Change in volume per atom and distance to the site's neighbours in calcium-doped crystals

The change in volume per atom and distance to the site's neighbours shown here were calculated for 8 calcium-doped crystals with MACE 0.3.16 at the MACE-MPA-0 level.

```
crystal	crystal structure	defect	change in volume (%)	mean distance to neighbours (Å)
Cu2ZnSnS4	I-4	Ca-doped, cell of 32 atoms	3.87	2.648
ScAl3N4	Cm	Ca-doped, cell of 32 atoms	1.43	2.198
Hf3N4	I-43d	Ca-doped, cell of 28 atoms	1.33	2.420
Y3ScO6	R3	Ca-doped, cell of 30 atoms	0.46	2.392
Na2PdC2	P-3m1	Ca-doped, −1.2% biaxial strain in the (0001) plane, cell of 30 atoms	0.39	2.597
Y2MgGe2	P4/mbm	Ca-doped, cell of 30 atoms	0.38	3.392
K2TaNbO6	Fm-3m	Ca-doped, cell of 30 atoms	-0.32	2.798
BaSnO3	cubic perovskite	Ca-doped, cell of 40 atoms	-0.97	2.911
```

The largest change in volume per atom belongs to Ca-doped Cu2ZnSnS4 with 3.87 %, the smallest change in volume per atom to Ca-doped BaSnO3 with -0.97 %. Change in volume per atom and distance to the site's neighbours mostly change in opposite directions, with larger changes in volume per atom going along with smaller distances to the site's neighbours.

The trend does not always hold. Ca-doped Cu2ZnSnS4 has a larger change in volume per atom than Ca-doped Y3ScO6 (3.87 % against 0.46 %), yet its distance to the site's neighbours is larger: 2.648 Å compared with 2.392 Å. Averaged over the 3 crystals that contain oxygen, the change in volume per atom is -0.28 %. For the remaining crystals it is 1.48 %.